The minimum direct gaps given here for 10 crystals that contain oxygen are results of HSE06 calculations run in the unnamed plane-wave code. The geometries used here come from an earlier relaxation with PBEsol. The mean atomic mass column is derived from the formula, not from the calculations.

```json
[
  {"crystal": "Ta2O5 (Pmmn)", "minimum direct gap (eV)": 4.4, "mean atomic mass (u)": 63.1},
  {"crystal": "TiGeO3 (P4mm)", "minimum direct gap (eV)": 4.0, "mean atomic mass (u)": 33.7},
  {"crystal": "TiO2 (P4_2/mnm)", "minimum direct gap (eV)": 3.4, "mean atomic mass (u)": 26.6},
  {"crystal": "InCuC2O6 (R-3)", "minimum direct gap (eV)": 2.1, "mean atomic mass (u)": 29.8},
  {"crystal": "TaTlO3 (Pbcm)", "minimum direct gap (eV)": 4.2, "mean atomic mass (u)": 86.7},
  {"crystal": "Hf2TiSiO8 (I-4m2)", "minimum direct gap (eV)": 5.6, "mean atomic mass (u)": 46.7},
  {"crystal": "Ta3NbO10 (Pm)", "minimum direct gap (eV)": 4.2, "mean atomic mass (u)": 56.8},
  {"crystal": "TaVO5 (P2/m)", "minimum direct gap (eV)": 2.3, "mean atomic mass (u)": 44.6},
  {"crystal": "SiO2 (P6_522)", "minimum direct gap (eV)": 7.5, "mean atomic mass (u)": 20.0},
  {"crystal": "NaCoO2 (R-3m)", "minimum direct gap (eV)": 4.3, "mean atomic mass (u)": 28.5}
]
```

Within this table, the minimum direct gap cannot be read from the mean atomic mass. Among these crystals, the minimum direct gap is largest for SiO2 (7.5 eV) and smallest for InCuC2O6 (2.1 eV).